The table gives calculated values of the net spin moments per atom for 6 crystals of space group R-3 that contain oxygen. The calculations were done in VASP 6.6.1 with PBEsol+U. Before these calculations, the crystal structures were relaxed with PBEsol, which is another method. The mean atomic mass does not come from the calculations, since it is fixed by the chemical formula.

\begin{tabular}{lrr}
\hline
crystal & net moment per atom (μB) & mean atomic mass (u) \\
\hline
TiCoO3 & 0.6 & 31.0 \\
La2VCrO6 & 0.5 & 47.7 \\
TiNiO3 & 0.4 & 30.9 \\
CdFeC2O6 & 0.4 & 28.8 \\
La2CrNiO6 & 0.4 & 48.5 \\
MnSnO3 & 0.0 & 44.3 \\
\hline
\end{tabular}

The mean atomic mass and the net spin moment per atom do not seem to be related in any clear way for these crystals. Of the crystals in the table, TiCoO3 has the largest net spin moment per atom, at 0.6 μB, and MnSnO3 has the smallest net spin moment per atom, at 0.0 μB.